# Computed density of states near the Fermi level, surface energy, work function and mean nearest-neighbour distance across films with (010) faces that contain tungsten

Below are the calculated density of states near the Fermi level, surface energy, work function and mean nearest-neighbour distance of 13 films with (010) faces that contain tungsten. All values were obtained with PBE in the unnamed plane-wave code.

<table>
<tr><th>crystal</th><th>crystal structure</th><th>film</th><th>DOS within 0.2 eV of the Fermi level (states/eV per atom)</th><th>surface energy (J/m²)</th><th>work function (eV)</th><th>mean nearest-neighbour distance (Å)</th></tr>
<tr><td>TaW(010)</td><td>Cmmm</td><td>11.6 Å</td><td>0.81</td><td>2.7</td><td>4.775</td><td>2.76</td></tr>
<tr><td>W3Mo(010)</td><td>Cmmm</td><td>9.0 Å</td><td>0.79</td><td>3.1</td><td>4.741</td><td>2.69</td></tr>
<tr><td>W2MoSi4Ge2(010)</td><td>Imm2</td><td>4.9 Å</td><td>0.49</td><td>2.0</td><td>4.735</td><td>2.50</td></tr>
<tr><td>Nb2W3(010)</td><td>Fmmm</td><td>6.8 Å</td><td>1.05</td><td>2.9</td><td>4.715</td><td>2.75</td></tr>
<tr><td>TiW2(010)</td><td>Cmmm</td><td>13.5 Å</td><td>1.06</td><td>2.7</td><td>4.546</td><td>2.70</td></tr>
<tr><td>W2MoN3(010)</td><td>Cm</td><td>7.2 Å</td><td>0.61</td><td>1.8</td><td>4.494</td><td>2.12</td></tr>
<tr><td>W2MoSi6(010)</td><td>Fmmm</td><td>3.9 Å</td><td>1.12</td><td>2.3</td><td>4.491</td><td>2.52</td></tr>
<tr><td>TiAl4W(010)</td><td>Amm2</td><td>3.9 Å</td><td>0.84</td><td>1.8</td><td>4.289</td><td>2.67</td></tr>
<tr><td>Zr3RuW2Si3(010)</td><td>Amm2</td><td>18.3 Å</td><td>0.68</td><td>2.6</td><td>3.863</td><td>2.60</td></tr>
<tr><td>AlWMo2N4(010)</td><td>Cm</td><td>4.6 Å</td><td>0.26</td><td>1.2</td><td>3.612</td><td>1.91</td></tr>
<tr><td>Ti3WCN(010)</td><td>Imm2</td><td>4.3 Å</td><td>0.77</td><td>1.9</td><td>3.485</td><td>2.06</td></tr>
<tr><td>HfWO4(010)</td><td>Cmmm</td><td>14.0 Å</td><td>0.69</td><td>0.7</td><td>3.467</td><td>2.01</td></tr>
<tr><td>ZrWSi2(010)</td><td>Pmc2_1</td><td>20.0 Å</td><td>0.67</td><td>1.9</td><td>3.458</td><td>2.53</td></tr>
</table>

In most cases, a larger mean nearest-neighbour distance goes with a higher surface energy. The tendency does not hold for TiAl4W(010) and W2MoSi4Ge2(010). The mean nearest-neighbour distance of TiAl4W(010) is larger, 2.67 Å against 2.50 Å, but its surface energy, 1.8 J/m², is lower than that of W2MoSi4Ge2(010), 2.0 J/m². Likewise, TaW(010) has a larger mean nearest-neighbour distance than W3Mo(010) (2.76 Å and 2.69 Å, respectively), while the surface energy of TaW(010) (2.7 J/m²) is lower than that of W3Mo(010) (3.1 J/m²).